**Computed minimum direct gap and effective electron mass across crystals that contain germanium**

For 8 crystals that contain germanium, we calculated the minimum direct gap and effective electron mass using PBEsol+D3 as implemented in SIESTA, and the results are collected here. We used structures previously relaxed at the PBEsol level. Mean atomic masses are taken from the chemical formulas rather than from the calculations.

| crystal | minimum direct gap (eV) | mean atomic mass (u) | electron mass (mₑ) |
|---|---|---|---|
| Cs2Ge2Br3Cl3 (P-4m2) | 0.41 | 75.7 | 0.091 |
| Ge5PbC6 (P3m1) | 1.30 | 53.5 | 0.397 |
| Ge3N4 (Fd-3m) | 2.07 | 39.1 | 0.393 |
| SiGeSn2O8 (I-4) | 1.43 | 38.8 | 0.198 |
| SiGe5N8 (R-3m) | 2.07 | 35.9 | 0.398 |
| SiGe2SnO8 (Immm) | 1.71 | 35.0 | 0.253 |
| Si2GeSnO8 (Cmm2) | 2.19 | 31.3 | 0.308 |
| Ge2CO6 (C222) | 3.33 | 28.1 | 0.483 |

Among these crystals, Ge2CO6 has the largest minimum direct gap (3.33 eV) and Cs2Ge2Br3Cl3 the smallest (0.41 eV). The mean atomic mass and the minimum direct gap broadly move in opposite directions: where the mean atomic mass is higher, the minimum direct gap is mostly smaller. For Ge3N4 and SiGe2SnO8 the pattern is reversed: Ge3N4 leads in mean atomic mass (39.1 u against 35.0 u), yet its minimum direct gap is larger (2.07 eV against 1.71 eV).